The following table gives calculated values of minimum optical phonon frequency and bulk modulus for 11 crystals of four elements. The calculations were carried out in UPET at the PET-MAD-S 1.6+D3(BJ) level. The mean atomic mass in the table is not a result of the calculations but follows directly from the chemical formula.

```
crystal,structure,min. optical phonon at Γ (cm⁻¹),mean atomic mass (u),bulk modulus (GPa)
Y6AlInN8,C2/m,-112,49.2,163.8
Mo2TeSe2S,P2_1/m,16,84.9,34.8
Zr3TiSe4S4,P3m1,18,63.8,36.1
AlGa3TlSb5,R3m,23,104.9,47.9
ZnHgTeSe,R3m,28,118.1,47.8
GaTlGe2Te2,R3m,31,112.4,30.7
Mg5PbSe3S3,Cm,32,55.2,47.8
GeSnBi4Se8,Cm,34,118.5,34.5
Mg2Cd2SeS3,Pmm2,45,56.1,58.0
Al6Sb2As3P,Pmm2,54,55.1,65.2
CaMgZn4As4,P2/m,64,62.6,65.7
```

At the upper end of the bulk modulus values stands Y6AlInN8 with 163.8 GPa, and at the lower end stands GaTlGe2Te2 with 30.7 GPa. As a rule, though not without exceptions, the crystals with a higher bulk modulus are those with a lower mean atomic mass. One pair that departs from this trend is ZnHgTeSe and Mo2TeSe2S. Although the bulk modulus of ZnHgTeSe is higher (47.8 GPa compared with 34.8 GPa), its mean atomic mass of 118.1 u is higher than the 84.9 u found for Mo2TeSe2S. For the 3 crystals that contain aluminium, the mean bulk modulus is 92.3 GPa, and for all other crystals in the table it is 44.4 GPa. With bulk modulus values of 47.9 GPa and 47.8 GPa, AlGa3TlSb5 and Mg5PbSe3S3 are nearly equal in this respect, while their mean atomic mass values, 104.9 u and 55.2 u, are clearly apart. In the table of phonon frequencies that follows, a negative entry stands for an imaginary frequency. Where such a value occurs, the structure is not stable in the form in which it was computed.